All values in this table were calculated with PBEsol, using VASP 6.6.1. It covers the minimum direct gap and surface energy of 13 films with (010) faces.

```json
[
  {"crystal": "GaAl3N4(010)", "crystal structure": "Cm", "film": "4.7 Å", "minimum direct gap (eV)": 1.8, "surface energy (J/m²)": 2.37},
  {"crystal": "ScAlN2(010)", "crystal structure": "Cm", "film": "5.1 Å", "minimum direct gap (eV)": 1.8, "surface energy (J/m²)": 1.82},
  {"crystal": "NbAlO4(010)", "crystal structure": "Pnc2", "film": "4.6 Å", "minimum direct gap (eV)": 3.9, "surface energy (J/m²)": 1.22},
  {"crystal": "CaAl2O4(010)", "crystal structure": "P2_1/m", "film": "7.5 Å", "minimum direct gap (eV)": 4.0, "surface energy (J/m²)": 1.03},
  {"crystal": "Al6SbAsP4(010)", "crystal structure": "Cm", "film": "11.9 Å", "minimum direct gap (eV)": 1.1, "surface energy (J/m²)": 0.97},
  {"crystal": "Al2GaInP4(010)", "crystal structure": "Cm", "film": "7.9 Å", "minimum direct gap (eV)": 1.6, "surface energy (J/m²)": 0.84},
  {"crystal": "Al2In3SbP4(010)", "crystal structure": "Cm", "film": "8.2 Å", "minimum direct gap (eV)": 1.2, "surface energy (J/m²)": 0.65},
  {"crystal": "AlGa2SbAs2(010)", "crystal structure": "Imm2", "film": "4.1 Å", "minimum direct gap (eV)": 1.0, "surface energy (J/m²)": 0.54},
  {"crystal": "Ga2In2SbAs3(010)", "crystal structure": "Cm", "film": "8.5 Å", "minimum direct gap (eV)": 0.9, "surface energy (J/m²)": 0.50},
  {"crystal": "Li2ScBiS4(010)", "crystal structure": "C2/m", "film": "3.8 Å", "minimum direct gap (eV)": 2.8, "surface energy (J/m²)": 0.48},
  {"crystal": "GeSnTeSe(010)", "crystal structure": "R3m", "film": "4.2 Å", "minimum direct gap (eV)": 0.9, "surface energy (J/m²)": 0.27},
  {"crystal": "NbGaO4(010)", "crystal structure": "Cmmm", "film": "6.7 Å", "minimum direct gap (eV)": 2.9, "surface energy (J/m²)": 0.22},
  {"crystal": "CsBaI3(010)", "crystal structure": "Pnma", "film": "7.9 Å", "minimum direct gap (eV)": 3.6, "surface energy (J/m²)": 0.22}
]
```

Across these crystals, the minimum direct gap gave no useful indication of the surface energy. Of the entries, 3 contain oxygen. Their mean minimum direct gap was 3.6 eV, against 1.7 eV for the others.